Calculated ionisation energy, minimum direct gap and electron affinity are given here for 12 films with (001) faces that contain oxygen. The method is LDA, and the program is GPAW 26.7.0. Before these calculations, all structures were relaxed with r2SCAN.

| crystal | crystal structure | film | ionisation energy (eV) | minimum direct gap (eV) | electron affinity (eV) |
|---|---|---|---|---|---|
| BaO(001) | rock salt | 5.5 Å | 3.3 | 2.2 | 1.32 |
| MgGeO2(001) | Pnma | 15.1 Å | 5.5 | 1.6 | 3.99 |
| HfO2(001) | rutile | 8.0 Å | 5.5 | 3.2 | 2.39 |
| MgHf2O5(001) | Cmcm | 10.4 Å | 5.7 | 3.8 | 2.17 |
| MgSiO3(001) | C2/c | 4.9 Å | 6.1 | 3.4 | 2.67 |
| SnO2(001) | Fd-3m | 8.9 Å | 6.5 | 1.1 | 5.39 |
| SiGeO4(001) | P-42_1m | 16.7 Å | 6.6 | 1.0 | 5.59 |
| HfSnO4(001) | P2_1/c | 8.0 Å | 6.9 | 2.2 | 4.68 |
| Al4GeO8(001) | C2/m | 15.2 Å | 6.9 | 2.1 | 4.79 |
| SiO2(001) | rutile | 12.1 Å | 6.9 | 2.6 | 4.32 |
| Li2SO4(001) | P2_1/c | 7.9 Å | 7.2 | 5.8 | 1.43 |
| Ta2O5(001) | C2/c | 5.4 Å | 7.8 | 2.7 | 5.22 |

A larger electron affinity mostly goes with a smaller minimum direct gap. This is a tendency, not a strict rule. One exception is MgSiO3(001). Its electron affinity of 2.67 eV exceeds the 1.32 eV of BaO(001). Its minimum direct gap, 3.4 eV, is nevertheless larger than the 2.2 eV of BaO(001).

The 3 crystals that contain germanium have a mean minimum direct gap of 1.6 eV. For the others the mean is 3.0 eV. The minimum direct gap is largest for Li2SO4(001) (5.8 eV). It is smallest for SiGeO4(001) (1.0 eV).